The table lists the work function, band gap and mean nearest-neighbour distance of 14 films that contain zinc, calculated with PBEsol in Quantum ESPRESSO.

| crystal | crystal structure | film | work function (eV) | band gap (eV) | mean nearest-neighbour distance (Å) |
|---|---|---|---|---|---|
| MgZn2CdO4(010) | Amm2 | 11.8 Å | 5.492 | 0.000 | 1.942 |
| Mg3Zn2O5(100) | C2/m | 8.6 Å | 5.118 | 0.000 | 1.978 |
| ZnNi2Cu(110) | Heusler | 6.0 Å | 4.962 | 0.000 | 2.402 |
| Zn2PdPt(110) | Pmmm | 8.7 Å | 4.952 | 0.000 | 2.594 |
| ZnCu(110) | CsCl type | 12.4 Å | 4.817 | 0.000 | 2.511 |
| MgZnAu2(110) | – | 9 Å, Zn at the surface | 4.669 | 0.000 | 2.730 |
| ZnCo2Sn(110) | P4/mmm | 8.6 Å | 4.661 | 0.000 | 2.499 |
| VZn2Au(110) | P4/mmm | 5.8 Å | 4.640 | 0.000 | 2.588 |
| Mn2ZnAl(110) | P4/mmm | 7.7 Å | 4.457 | 0.000 | 2.559 |
| ZnGa4Ni(100) | C2/m | 6.7 Å | 4.354 | 0.000 | 2.398 |
| Zr2ZnPt(110) | P4mm | 7.1 Å | 4.096 | 0.000 | 2.705 |
| Sc2ZnPb(110) | P4/mmm | 7.4 Å | 4.008 | 0.000 | 2.920 |
| MgZn2(10-10) | P6_3/mmc | 8.9 Å | 3.949 | 0.000 | 2.680 |
| CaZnAg(001) | C2/m | 10.6 Å | 2.991 | 0.000 | 2.749 |

Sc2ZnPb(110) had the largest mean nearest-neighbour distance, at 2.920 Å, and MgZn2CdO4(010) the smallest, at 1.942 Å. In general, the work function was smaller where the mean nearest-neighbour distance was larger. Zn2PdPt(110) (mean nearest-neighbour distance 2.594 Å, work function 4.952 eV) and ZnGa4Ni(100) (mean nearest-neighbour distance 2.398 Å, work function 4.354 eV) did not fit: the crystal with the larger mean nearest-neighbour distance had the larger work function. Likewise, MgZnAu2(110) showed the larger mean nearest-neighbour distance (2.730 Å, compared with 2.559 Å for Mn2ZnAl(110)), while its work function was larger (4.669 eV, compared with 4.457 eV). With an almost equal mean nearest-neighbour distance, at 2.730 Å and 2.749 Å, MgZnAu2(110) and CaZnAg(001) still differed in the work function, at 4.669 eV and 2.991 eV.